For 9 point defects in crystals that contain silicon, we compute the maximum gap near the Fermi level and maximum atomic spin moment with WC, using GPAW, and collect the results in the table below. The calculations use crystal structures that we relax beforehand with PBE.

```
crystal,crystal structure,defect,max. gap near the Fermi level (eV),max. spin moment of an atom (μB)
Si2GeO6,C2,"Al-doped, cell of 36 atoms",4.3,0.12
ZrSiO4,I-4m2,"Ta-doped, −3.6% biaxial strain in the (001) plane, cell of 30 atoms",3.0,0.42
Si3Ge3N8,C2,"B-doped, cell of 28 atoms",2.7,0.04
SiO2,P1,"As-doped, cell of 24 atoms",2.6,0.32
Si3N4,P6_3/m,"C-doped, cell of 28 atoms",2.4,0.24
HfSi2SnO8,I-4m2,12.5% B,2.1,0.13
SiGeN2O,P2_1,"Sb-doped, cell of 30 atoms",1.5,0.18
SnSiO4,P2_1,"P-doped, cell of 24 atoms",1.2,0.31
Hf3Si3N8,R3,"N vacancy (next to 3 Si), cell of 27 atoms",1.2,0.07
```

Sorting the crystals by maximum gap near the Fermi level does not bring the maximum atomic spin moment into any clear order.